# Values of formation energy, maximum atomic spin moment and degree of spin polarisation near the Fermi level across crystals of space group C2/m that contain platinum

What follows are 6 crystals of space group C2/m that contain platinum with their formation energy, maximum atomic spin moment and degree of spin polarisation near the Fermi level. Every value comes from our own LDA calculations in SIESTA 5.4.2.

| crystal | formation energy (eV/atom) | max. spin moment of an atom (μB) | degree of spin polarisation (%) |
|---|---|---|---|
| VPt2S6 | −0.792 | 1.08 | 77 |
| VPt2Se6 | −0.420 | 1.36 | 73 |
| VPt2Te2Se4 | −0.332 | 1.60 | 63 |
| VPt2Te6 | −0.260 | 1.72 | 55 |
| FeCoPt | −0.010 | 2.65 | 37 |
| Ni6Pt | 0.010 | 0.63 | 72 |

There is a rough trend in the table: a higher degree of spin polarisation near the Fermi level mostly comes with a smaller maximum atomic spin moment. An exception to watch for is VPt2S6. Its degree of spin polarisation near the Fermi level of 77 % is above the 72 % of Ni6Pt, and still its maximum atomic spin moment (1.08 μB) is larger than that of Ni6Pt (0.63 μB).

For VPt2S6 1.08 μB, VPt2Se6 1.36 μB, VPt2Te6 1.72 μB, where one element steps down its group, the maximum atomic spin moment climbs steadily from one member to the next. No crystal in the table has a maximum atomic spin moment above that of FeCoPt (2.65 μB) or below that of Ni6Pt (0.63 μB).